# Computed minimum direct gaps of selected crystals that contain oxygen

The calculations used PBEsol as implemented in FLEUR. They were carried out for 14 crystals that contain oxygen. The table gives the resulting minimum direct gaps. Before these calculations, all structures were relaxed with r2SCAN. The column of mean atomic mass was not calculated. It is derived from each formula.

```
crystal	minimum direct gap (eV)	mean atomic mass (u)
ScNbO4 (I-4m2)	2.330	33.6
AlGa3O6 (R3)	3.528	33.2
SrZr2PbO6 (P4/mmm)	3.096	57.3
SnO2 (fluorite)	1.555	50.2
LiAlO2 (P4_12_12)	4.695	16.5
LiTaO3 (R-3c)	3.311	47.2
NaLaTi2O6 (P4/mmm)	2.148	35.4
Ba2ZrTiO6 (Fm-3m)	2.339	51.0
Ca2TaAlO6 (Fm-3m)	3.589	38.4
LiHf2BiO6 (Fm-3m)	1.023	66.9
ScTaO4 (P2_1/c)	2.654	48.3
ScNbO4 (Cmmm)	2.227	33.6
Hf2GeO6 (Immm)	1.073	58.4
SiO2 (Fd-3m)	5.540	20.0
```

The table shows a tendency. A higher mean atomic mass usually comes with a smaller minimum direct gap. Compare SrZr2PbO6 with NaLaTi2O6. SrZr2PbO6 has the higher mean atomic mass of the two, 57.3 u against 35.4 u. Its minimum direct gap is still larger, 3.096 eV against 2.148 eV. This pair is an exception. The tendency also fails for LiTaO3 relative to ScNbO4 (I-4m2). Here LiTaO3 is the crystal with the higher mean atomic mass, 47.2 u as opposed to 33.6 u. Its minimum direct gap, however, is larger than that of ScNbO4 (I-4m2), with 3.311 eV as opposed to 2.330 eV. Taken together, the 3 crystals that contain aluminium average 3.937 eV in minimum direct gap. The remaining crystals average 2.481 eV.